## Band gap, surface energy and mean nearest-neighbour distance of films with (11-20) faces

Table 1 gives calculated values of band gap, surface energy and mean nearest-neighbour distance for 18 films with (11-20) faces. The calculations used PBEsol and were run in VASP 6.6.1.

```json
[
  {"crystal": "Zn4CdSe5(11-20)", "crystal structure": "R3m", "film": "6.1 Å", "band gap (eV)": 1.80, "surface energy (J/m²)": 0.40, "mean nearest-neighbour distance (Å)": 2.4186},
  {"crystal": "Cd5SeS4(11-20)", "crystal structure": "R3m", "film": "8.3 Å", "band gap (eV)": 1.59, "surface energy (J/m²)": 0.39, "mean nearest-neighbour distance (Å)": 2.4862},
  {"crystal": "AlGaInN3(11-20)", "crystal structure": "P3m1", "film": "6.5 Å", "band gap (eV)": 1.17, "surface energy (J/m²)": 1.62, "mean nearest-neighbour distance (Å)": 1.8936},
  {"crystal": "PbS(11-20)", "crystal structure": "P6_3mc", "film": "8.2 Å", "band gap (eV)": 0.86, "surface energy (J/m²)": 0.35, "mean nearest-neighbour distance (Å)": 2.7433},
  {"crystal": "AlGa2SbP2(11-20)", "crystal structure": "P3m1", "film": "8.0 Å", "band gap (eV)": 0.84, "surface energy (J/m²)": 0.64, "mean nearest-neighbour distance (Å)": 2.3876},
  {"crystal": "Al2GaInSb4(11-20)", "crystal structure": "R3m", "film": "8.8 Å", "band gap (eV)": 0.66, "surface energy (J/m²)": 0.53, "mean nearest-neighbour distance (Å)": 2.6756},
  {"crystal": "Ge4SnTe4Se(11-20)", "crystal structure": "R3m", "film": "8.4 Å", "band gap (eV)": 0.53, "surface energy (J/m²)": 0.34, "mean nearest-neighbour distance (Å)": 2.7408},
  {"crystal": "La2ZnNiO6(11-20)", "crystal structure": "R-3", "film": "8.2 Å", "band gap (eV)": 0.42, "surface energy (J/m²)": 1.18, "mean nearest-neighbour distance (Å)": 1.9675},
  {"crystal": "VInC2(11-20)", "crystal structure": "R3m", "film": "8.5 Å", "band gap (eV)": 0.16, "surface energy (J/m²)": 1.68, "mean nearest-neighbour distance (Å)": 1.9216},
  {"crystal": "ZrSiC2(11-20)", "crystal structure": "P6_3mc", "film": "5.0 Å", "band gap (eV)": 0.16, "surface energy (J/m²)": 1.76, "mean nearest-neighbour distance (Å)": 1.9183},
  {"crystal": "MgSnN2(11-20)", "crystal structure": "R3m", "film": "5.1 Å", "band gap (eV)": 0.15, "surface energy (J/m²)": 1.50, "mean nearest-neighbour distance (Å)": 1.9941},
  {"crystal": "Ga4InSb5(11-20)", "crystal structure": "R3m", "film": "6.6 Å", "band gap (eV)": 0.00, "surface energy (J/m²)": 0.53, "mean nearest-neighbour distance (Å)": 2.6650},
  {"crystal": "BiSbTe(11-20)", "crystal structure": "P3m1", "film": "8.8 Å", "band gap (eV)": 0.00, "surface energy (J/m²)": 0.44, "mean nearest-neighbour distance (Å)": 2.9012},
  {"crystal": "NaCu4S4(11-20)", "crystal structure": "P-3m1", "film": "7.5 Å", "band gap (eV)": 0.00, "surface energy (J/m²)": 0.50, "mean nearest-neighbour distance (Å)": 2.2402},
  {"crystal": "CdAu(11-20)", "crystal structure": "R-3m", "film": "6.0 Å", "band gap (eV)": 0.00, "surface energy (J/m²)": 0.81, "mean nearest-neighbour distance (Å)": 2.7363},
  {"crystal": "ZrMoN2(11-20)", "crystal structure": "P-6m2", "film": "8.9 Å", "band gap (eV)": 0.00, "surface energy (J/m²)": 1.78, "mean nearest-neighbour distance (Å)": 2.1002},
  {"crystal": "CoRuSi2Sb2(11-20)", "crystal structure": "R3m", "film": "4.2 Å", "band gap (eV)": 0.00, "surface energy (J/m²)": 0.80, "mean nearest-neighbour distance (Å)": 2.3335},
  {"crystal": "SrMn2P2(11-20)", "crystal structure": "P-3m1", "film": "7.5 Å", "band gap (eV)": 0.00, "surface energy (J/m²)": 1.19, "mean nearest-neighbour distance (Å)": 2.3804}
]
```

ZrMoN2(11-20) shows the highest surface energy in the table, with 1.78 J/m². Ge4SnTe4Se(11-20) lies at the other end, with 0.34 J/m². In most cases, a larger mean nearest-neighbour distance goes with a lower surface energy. CdAu(11-20) runs against this tendency when compared with NaCu4S4(11-20). Its mean nearest-neighbour distance is larger, with 2.7363 Å as opposed to 2.2402 Å. Its surface energy, however, is higher, with 0.81 J/m² as opposed to 0.50 J/m². With 2.4186 Å and 2.3804 Å, the mean nearest-neighbour distances of Zn4CdSe5(11-20) and SrMn2P2(11-20) are close. Their surface energies of 0.40 J/m² and 1.19 J/m² are not. The 3 crystals that contain nitrogen have a mean surface energy of 1.63 J/m². The remaining crystals average 0.77 J/m².